**Computed effective hole mass, band gap and effective electron mass for crystals that contain magnesium**

For 10 crystals that contain magnesium, we calculated the effective hole mass, band gap and effective electron mass with PBE+D3(BJ), using Quantum ESPRESSO 7.5, and the results are collected in the table below. The calculations start from structures that had already been relaxed with PBEsol.

```json
[
  {"crystal": "MgHgSe2 (P3m1)", "hole mass (mₑ)": 0.13, "band gap (eV)": 0.30, "electron mass (mₑ)": 0.05},
  {"crystal": "Mg3Hg3Se4S2 (Cm)", "hole mass (mₑ)": 0.19, "band gap (eV)": 0.46, "electron mass (mₑ)": 0.07},
  {"crystal": "MgCd3Se2S2 (P3m1)", "hole mass (mₑ)": 0.32, "band gap (eV)": 0.95, "electron mass (mₑ)": 0.12},
  {"crystal": "MgHgS2 (P3m1)", "hole mass (mₑ)": 0.32, "band gap (eV)": 0.79, "electron mass (mₑ)": 0.12},
  {"crystal": "Mg5Cd2Hg3TeSeS8 (Pm)", "hole mass (mₑ)": 0.33, "band gap (eV)": 0.37, "electron mass (mₑ)": 0.15},
  {"crystal": "MgZn3O4 (Cm)", "hole mass (mₑ)": 0.66, "band gap (eV)": 1.37, "electron mass (mₑ)": 0.22},
  {"crystal": "Mg3Zn2O5 (I4/mmm)", "hole mass (mₑ)": 0.86, "band gap (eV)": 2.16, "electron mass (mₑ)": 0.28},
  {"crystal": "MgSiO3 (C2/m)", "hole mass (mₑ)": 2.57, "band gap (eV)": 4.65, "electron mass (mₑ)": 0.43},
  {"crystal": "Mg2SiGeO6 (Cm)", "hole mass (mₑ)": 2.80, "band gap (eV)": 3.53, "electron mass (mₑ)": 0.42},
  {"crystal": "MgGeO3 (C2/m)", "hole mass (mₑ)": 2.93, "band gap (eV)": 2.94, "electron mass (mₑ)": 0.35}
]
```

The effective electron mass and the band gap largely move together, so a larger effective electron mass mostly comes with a larger band gap. The trend does not hold for Mg5Cd2Hg3TeSeS8 and MgCd3Se2S2. Although the effective electron mass of Mg5Cd2Hg3TeSeS8, 0.15 mₑ, is larger than that of MgCd3Se2S2, 0.12 mₑ, its band gap is smaller, at 0.37 eV against 0.95 eV. Averaged over the 5 crystals that contain oxygen, the band gap is 2.93 eV, compared with 0.57 eV for the remaining ones.